The table below lists the surface energy, work function and mean nearest-neighbour distance of 13 films with (001) faces, calculated with rev-vdW-DF2 in CP2K.

```
crystal          crystal structure    film  surface energy (J/m²)  work function (eV)  mean nearest-neighbour distance (Å)
Hf2TaC3(001)                  Immm  14.5 Å                    3.8                3.57                                2.221
WMo2(001)                     Fmmm  20.2 Å                    3.1                4.73                                2.705
VPt2(001)                     Immm   8.4 Å                    2.6                5.41                                2.684
WSi2(001)                   I4/mmm   7.8 Å                    2.6                4.67                                2.572
HfTa2C3(001)                I4/mmm  20.2 Å                    2.1                3.88                                2.198
Zr2HfN3(001)                I4/mmm  20.6 Å                    1.9                2.37                                2.244
RuGe(001)                    P2_13   9.8 Å                    1.9                4.86                                2.483
ZrHfN2(001)               I4_1/amd   6.8 Å                    1.9                2.61                                2.207
ZrN(001)                 rock salt   6.8 Å                    1.8                2.48                                2.236
IrGe(001)                     Pnma   9.4 Å                    1.7                4.74                                2.491
ScN(001)                 rock salt  13.6 Å                    1.5                3.82                                2.209
PdSn(001)                     Pnma  12.6 Å                    1.1                4.35                                2.715
CuAgAu2Sn2(001)               Immm   6.8 Å                    0.7                4.47                                2.816
```

In the table, Hf2TaC3(001) has the highest surface energy and CuAgAu2Sn2(001) the lowest, with values of 3.8 J/m² and 0.7 J/m² respectively. For these crystals, knowing the surface energy tells us little about the mean nearest-neighbour distance, since the two are not clearly related here.